For 9 films with (0001) faces, we calculated the ionisation energy, minimum direct gap and electron affinity using HSE06@PBE as implemented in GPAW, and the results are collected here. The crystal structures were relaxed beforehand with PBE.

| crystal | crystal structure | film | ionisation energy (eV) | minimum direct gap (eV) | electron affinity (eV) |
|---|---|---|---|---|---|
| MgGeO3(0001) | R-3 | 4.6 Å | 6.4 | 4.9 | 1.574 |
| AlN(0001) | P6_3/mmc | 10.5 Å | 6.2 | 4.6 | 1.730 |
| AlGaO3(0001) | R-3 | 4.5 Å | 7.2 | 4.4 | 2.809 |
| Y2O3(0001) | R-3c | 5.1 Å | 4.6 | 3.8 | 1.086 |
| CaMg2Sb2(0001) | P-3m1 | 22.7 Å | 4.2 | 2.3 | 2.465 |
| Si(0001) | P6_3/mmc | 15.9 Å, H-capped | 4.8 | 1.8 | 3.585 |
| Al5In2N7(0001) | – | 15 Å, In at the surface | 3.3 | 1.2 | 2.283 |
| SrCdPbP2(0001) | – | 15 Å, Pb at the surface | 3.8 | 0.8 | 2.959 |
| Rh4Ir2S9(0001) | – | 8 Å, Ir at the surface | 5.7 | 0.8 | 5.196 |

Crystals with a larger electron affinity tend to have a smaller minimum direct gap. The trend does not hold for AlN(0001) and Y2O3(0001). Although AlN(0001) has the larger electron affinity (1.730 eV versus 1.086 eV), its minimum direct gap of 4.6 eV is larger than the 3.8 eV of Y2O3(0001).

On average, the electron affinity is 1.823 eV for the 3 crystals that contain oxygen and 3.036 eV for the others. At the two ends of the electron affinity range sit Rh4Ir2S9(0001), with 5.196 eV, and Y2O3(0001), with 1.086 eV.